### Calculated substitution energy, density of states near the Fermi level and change in volume per atom of point defects in crystals that contain barium

We calculate substitution energy, density of states near the Fermi level and change in volume per atom for 15 point defects in crystals that contain barium with PBEsol, using VASP 6.6.1, and list them below.

| crystal | crystal structure | defect | substitution energy (eV) | DOS within 0.4 eV of the Fermi level (states/eV per atom) | change in volume (%) |
|---|---|---|---|---|---|
| BaMn2As2 | I4/mmm | Y-doped, cell of 25 atoms | 1.2 | 0.70 | −3.991 |
| BaNi2P4 | I4/mmm | Ca-doped, cell of 28 atoms | 0.6 | 0.36 | −1.425 |
| BaPtSi3 | I4mm | La-doped, cell of 25 atoms | −1.1 | 0.32 | −1.381 |
| BaAl4 | I4/mmm | Si-doped, −1.5% biaxial strain in the (001) plane, cell of 25 atoms | −0.1 | 0.35 | −0.982 |
| BaSi2 | P6/mmm | Sr-doped, cell of 36 atoms | 0.1 | 0.52 | −0.713 |
| BaMg2 | P6_3/mmc | Sr-doped, cell of 36 atoms | 0.0 | 0.83 | −0.460 |
| BaRh2As2 | I4/mmm | Si-doped, cell of 25 atoms | −0.1 | 0.61 | −0.203 |
| BaAl9Fe2 | P6/mmm | Ni-doped, cell of 24 atoms | −0.7 | 0.42 | −0.118 |
| BaRh2 | cubic Laves | Rb-doped, cell of 24 atoms | 2.5 | 1.49 | 0.155 |
| Ba2TiNbO6 | P4/mmm | N-doped, cell of 40 atoms | 3.4 | 0.19 | 0.275 |
| BaPd2As2 | I4/mmm | Pt-doped, cell of 25 atoms | 0.2 | 0.48 | 0.314 |
| BaSrSi4 | P2/m | Al-doped, cell of 24 atoms | 0.1 | 0.33 | 0.631 |
| Ba3SrSi8 | C2/m | In-doped, cell of 36 atoms | 0.3 | 0.35 | 1.631 |
| BaCu2AsP | I4mm | Sb-doped, cell of 25 atoms | 0.4 | 0.45 | 1.733 |
| BaTi2As2O | P4/mmm | Hf-doped, cell of 24 atoms | 0.0 | 0.58 | 1.801 |

Sorted by substitution energy, the crystals show no clear pattern in change in volume per atom. At the top in substitution energy stands N-doped Ba2TiNbO6 with 3.4 eV, at the bottom La-doped BaPtSi3 with −1.1 eV. The energies describe neutral defects, with atoms exchanged against the pure elements.